### Computed mean nearest-neighbour distance and density of selected crystals of space group Imm2 that contain rhenium

This file covers 6 crystals of space group Imm2 that contain rhenium. Their mean nearest-neighbour distance and density are results of calculations with PET-OMAD-S in UPET, not measured values. Mean atomic masses are derived from the formulas and do not depend on the calculations.

```
crystal	mean atomic mass (u)	mean nearest-neighbour distance (Å)	density (g/cm³)
ScTa3Re2	160.0	2.77	15.0
Re3WB8	69.1	1.95	12.7
ZrHfV2Re2	124.0	2.73	12.5
ScTaNb2Re2	130.7	2.78	12.3
ScNb3Re2	116.0	2.78	10.9
ReMoTe2S2	100.2	2.49	7.8
```

The mean nearest-neighbour distance and the mean atomic mass broadly increase together: where the mean nearest-neighbour distance is larger, the mean atomic mass is usually higher. One case that departs from this is ScNb3Re2, whose mean nearest-neighbour distance of 2.78 Å exceeds the 2.77 Å of ScTa3Re2, while its mean atomic mass of 116.0 u is lower than the 160.0 u of ScTa3Re2. ScTa3Re2 and ScNb3Re2 have nearly the same mean nearest-neighbour distance (2.77 Å and 2.78 Å) but clearly different values of the mean atomic mass (160.0 u and 116.0 u).